The table brings together 9 point defects in crystals that contain titanium and their distance to the site's neighbours and change in volume per atom, every figure the result of a calculation with MACE-MPA-0, run in MACE.

| crystal | crystal structure | defect | mean distance to neighbours (Å) | change in volume (%) |
|---|---|---|---|---|
| Ti | P6/mmm | Sn-doped, cell of 36 atoms | 2.995 | 0.1 |
| Ti2Al5 | R-3m | 5% Si | 2.827 | −0.8 |
| TiNbGe4 | F222 | 25% Ta | 2.811 | 0.0 |
| Ti4Bi2O11 | C2/m | Sn-doped, cell of 34 atoms | 2.446 | 0.4 |
| BaTiO3 | P4mm | 25% Mg | 2.136 | 0.6 |
| Ba2TiRuO6 | Fm-3m | Zr-doped, cell of 40 atoms | 2.092 | 2.1 |
| Ba2SrTi3O9 | Pmm2 | 8.33% Ta | 1.992 | 1.0 |
| TiIrO4 | Cmmm | N-doped, cell of 24 atoms | 1.933 | 0.4 |
| Ti3Sn3N8 | P-6 | 6.25% C | 1.923 | 1.0 |

On the whole, crystals with a larger change in volume per atom have a smaller distance to the site's neighbours, though the rule is not strict. The trend is not without exceptions. The change in volume per atom of Zr-doped Ba2TiRuO6 is larger than that of N-doped TiIrO4, 2.1 % compared with 0.4 %, but the distance to the site's neighbours of Zr-doped Ba2TiRuO6 is larger: 2.092 Å against 1.933 Å. For distance to the site's neighbours, Sn-doped Ti sits at the upper end of the table with 2.995 Å and Ti3Sn3N8 with 6.25% C at the lower end with 1.923 Å.